I ran PBE+D3(BJ) calculations in VASP for 16 crystals that contain selenium, and the table collects the resulting mean nearest-neighbour distance and formation energy. These calculations do not show which of the crystals can be made in practice, and some are known only on paper.

```
crystal	structure	mean nearest-neighbour distance (Å)	formation energy (eV/atom)
Sb4TeSe3S2	Pm	2.7705	-0.27
HgPbSeS	P-6m2	2.7415	-0.15
Hf2Sn2Te3Se2S3	Pm	2.6469	-0.73
W3MoTe4Se4	Pmm2	2.5963	-0.34
Ti2TeSe3	P3m1	2.5924	-0.89
VTeSe	P-6m2	2.5835	-0.47
Ti4Te2Se5S	Pm	2.5542	-0.93
WMo3Se8	Pm	2.5397	-0.53
NaGaSeS	P3m1	2.5342	-0.26
TaSnSe2S2	Pm	2.5315	-0.66
GaIn2Se2S	Cm	2.5309	-0.52
Mo2Sn2SeS7	P3m1	2.5145	-0.48
TiTaSe2S2	P-6m2	2.5101	-1.06
Ta2Pt2Se7S	Pm	2.5016	-0.54
TiReSe2S2	Pm	2.4324	-0.72
Pt4TeSe4S3	Cm	2.4091	-0.27
```

I could not see any consistent connection between the mean nearest-neighbour distances and the formation energies in this set.